**Surface energy, work function, net spin moment per atom and density of states near the Fermi level for a set of films with (110) faces**

The following table collects the calculated surface energy, work function, net spin moment per atom and density of states near the Fermi level of 6 films with (110) faces. The calculations were carried out in Quantum ESPRESSO at the LDA level.

```
crystal         crystal structure   film  surface energy (J/m²)  work function (eV)  net moment per atom (μB)  DOS within 0.2 eV of the Fermi level (states/eV per atom)
TiMnCo2(110)              Heusler  4.0 Å                   2.55               4.574                       0.9                                                      1.139
MnGa(110)                  P4/mmm  9.4 Å                   1.89               4.691                       1.2                                                      0.679
MnCrGe2(110)              Heusler  6.2 Å                   1.27               4.756                       0.9                                                      0.913
CoCuAg(110)                  I4mm  5.5 Å                   1.83               4.937                       0.6                                                      1.276
Fe2CoNiB2(110)               Fmm2  5.3 Å                   3.13               4.970                       0.8                                                      0.860
MnRh(110)               CsCl type  8.4 Å                   2.44               5.021                       1.9                                                      1.115
```

With respect to the surface energy, the extremes are Fe2CoNiB2(110) at 3.13 J/m² and MnCrGe2(110) at 1.27 J/m². Within this table, the density of states near the Fermi level and the surface energy show no clear relation. The 3 crystals that contain cobalt have a mean surface energy of 2.50 J/m². For the remaining crystals the mean is 1.87 J/m².